Calculated defect formation energy, maximum shift of a host atom and gap between filled and empty levels of point defects in crystals that contain oxygen

17 point defects in crystals that contain oxygen are listed below with their defect formation energy, maximum shift of a host atom and gap between filled and empty levels. All values were calculated with r2SCAN in VASP.

```
crystal    crystal structure                                                    defect  defect formation energy (eV)  max. shift of a host atom (Å)  gap between filled and empty levels (eV)
Si3SnO8                 Immm                 O vacancy (site 2 of 3), cell of 35 atoms                           4.2                            0.8                                     3.590
HfWO5                   C2/m                         Hf interstitial, cell of 29 atoms                          -3.0                            0.8                                     0.049
HfO2                P4_2/mnm                          O interstitial, cell of 25 atoms                           7.4                            0.6                                     4.606
Cd4SiGeO8               P2/m         Si-on-Cd antisite (site 1 of 2), cell of 28 atoms                           0.7                            0.5                                     0.000
SrMoO4                I4_1/a                              Sr vacancy, cell of 23 atoms                          11.9                            0.4                                     0.737
SiO2                      C2                 O vacancy (site 7 of 8), cell of 23 atoms                           1.5                            0.4                                     5.576
MgScGaO4                Imma                              Ga vacancy, cell of 27 atoms                           9.3                            0.3                                     0.000
ZnN2O6                  Pa-3                               O vacancy, cell of 35 atoms                           1.3                            0.2                                     3.233
YTaSi2O8                 I-4                 O vacancy (site 2 of 2), cell of 23 atoms                           5.9                            0.2                                     1.877
Sr2MnO4               I4/mmm                              Sr vacancy, cell of 27 atoms                           9.2                            0.2                                     0.000
ZrSeO                 P4/nmm                          H interstitial, cell of 25 atoms                           2.2                            0.1                                     0.000
Ta2O5                   Cmmm                 O vacancy (site 2 of 3), cell of 27 atoms                           1.9                            0.1                                     0.969
YScTa2O8                  P2  O vacancy (next to 1 Sc, 1 Ta and 1 Y), cell of 23 atoms                           7.2                            0.1                                     1.172
K2ZrO3                  Pnma                O vacancy (next to 2 Zr), cell of 23 atoms                           6.6                            0.1                                     1.338
ThSeO                 P4/nmm                              Se vacancy, cell of 23 atoms                           4.3                            0.1                                     0.000
SrSiO3      cubic perovskite                               O vacancy, cell of 39 atoms                           6.3                            0.0                                     1.601
Y2TeO2                I4/mmm                               O vacancy, cell of 24 atoms                           6.9                            0.0                                     0.377
```

Range of the defect formation energy: from -3.0 eV for the Hf interstitial in HfWO5 to 11.9 eV for the Sr vacancy in SrMoO4. No clear relation between the maximum shift of a host atom and the defect formation energy is seen in this table. The 3 crystals that contain strontium have a mean defect formation energy of 9.1 eV, the others one of 4.0 eV.